The table lists density and mean nearest-neighbour distance for 11 crystals with the spinel structure, calculated with PET-MAD-S 1.6+D3(BJ) in UPET. Mean atomic mass follows directly from composition and needs no calculation.

| crystal | density (g/cm³) | mean nearest-neighbour distance (Å) | mean atomic mass (u) |
|---|---|---|---|
| Y2CdS4 | 3.96 | 2.60 | 59.8 |
| MgSc2S4 | 2.70 | 2.47 | 34.6 |
| Sc2CdS4 | 3.57 | 2.53 | 47.2 |
| MgGa2O4 | 5.26 | 1.97 | 32.5 |
| Ga2CdS4 | 4.54 | 2.46 | 54.3 |
| ZnCo2S4 | 4.79 | 2.26 | 44.5 |
| MgSc2Se4 | 4.17 | 2.59 | 61.4 |
| MgSc2O4 | 3.58 | 2.04 | 25.5 |
| In2CdS4 | 4.89 | 2.55 | 67.2 |
| Mg2GeO4 | 4.43 | 1.86 | 26.5 |
| Al2CdS4 | 3.64 | 2.43 | 42.1 |

Y2CdS4 has the largest mean nearest-neighbour distance, 2.60 Å. Mg2GeO4 has the smallest, 1.86 Å. Crystals with a larger mean nearest-neighbour distance mostly have a higher mean atomic mass as well.

Y2CdS4 and In2CdS4 break the pattern. Mean nearest-neighbour distance: 2.60 Å for Y2CdS4, 2.55 Å for In2CdS4. Mean atomic mass: 59.8 u for Y2CdS4, 67.2 u for In2CdS4, so the mean atomic mass of Y2CdS4 is lower. In the series Al2CdS4 2.43 Å, Ga2CdS4 2.46 Å, In2CdS4 2.55 Å, each step down the group gives a higher value of mean nearest-neighbour distance. The mean nearest-neighbour distance of MgSc2S4 and Ga2CdS4 is almost equal, 2.47 Å and 2.46 Å. Their mean atomic mass differs clearly: 34.6 u against 54.3 u.